# Computed band gaps of crystals that contain bismuth

The band gaps of 9 crystals that contain bismuth were determined by HSE06@PBE calculations in GPAW and are presented below. All calculations were performed on structures previously relaxed at the PBE level. The mean atomic mass is fixed by the chemical formula and therefore does not depend on the calculations.

```
crystal,structure,band gap (eV),mean atomic mass (u)
Ba2TaBiSe6,Fm-3m,1.4,114
Cs4NbBiBr12,R-3m,1.6,100
RbBiSe2,R-3m,1.6,113
RbBiO2,R-3m,1.8,82
RbBiS2,R-3m,2.0,90
Na3BiSe3,P2_13,2.5,74
TaSn2BiO6,Pmm2,2.7,72
Ba2YBiO6,Fm-3m,3.6,67
Sr2TaBiO6,I4/m,3.9,66
```

The band gap ranges from 1.4 eV for Ba2TaBiSe6 to 3.9 eV for Sr2TaBiO6. With some exceptions, the crystals with a larger band gap show a lower mean atomic mass. One departure from the trend concerns RbBiS2 and RbBiO2: the band gap of RbBiS2 is larger (2.0 eV versus 1.8 eV), yet its mean atomic mass (90 u) is higher than that of RbBiO2 (82 u). For the 4 entries that contain oxygen, the mean band gap amounts to 3.0 eV, as against 1.8 eV for the rest. In the series RbBiO2 1.8 eV, RbBiS2 2.0 eV, RbBiSe2 1.6 eV, where a single element is replaced by the next member of its group, the band gap does not change monotonically.